# Shear modulus, density, volume per atom and formation energy across crystals of space group Pm-3m

So what we're looking at is shear modulus, density, volume per atom and formation energy for 13 crystals of space group Pm-3m, all calculated with PET-OMAD-S in UPET.

```
crystal   shear modulus (GPa)  density (g/cm³)  volume per atom (Å³)  formation energy (eV/atom)
TaW3C4                    137           15.521                  10.4                      -0.005
Li4H3I                     16            2.085                  15.7                      -0.338
Sn3PbSe4                   22            6.798                  26.8                      -0.463
ZrTa3C4                   157           12.540                  11.3                      -0.773
Zr3TiC4                   145            6.347                  12.1                      -0.867
Zr4P3N                     70            5.934                  16.5                      -1.345
Rb3LiI4                     6            3.604                  44.4                      -1.448
Na4I3Cl                    10            3.447                  30.6                      -1.452
K3LiI4                      6            3.315                  39.6                      -1.460
Ba3PbSe4                   21            5.758                  33.7                      -1.642
Y3PbS4                     29            5.763                  21.7                      -1.652
Ti3AlN4                   180            5.133                   9.2                      -1.726
Sc4SN3                    135            4.186                  12.6                      -1.842
```

Now compare shear modulus with volume per atom: crystals with a higher shear modulus mostly have a smaller volume per atom. Against the trend, Sn3PbSe4 has a higher shear modulus than Li4H3I, 22 GPa against 16 GPa, and a volume per atom that is larger, 26.8 Å³ against 15.7 Å³. For the shear modulus, the 3 crystals that contain carbon give a mean of 146 GPa, and all the others a mean of 50 GPa.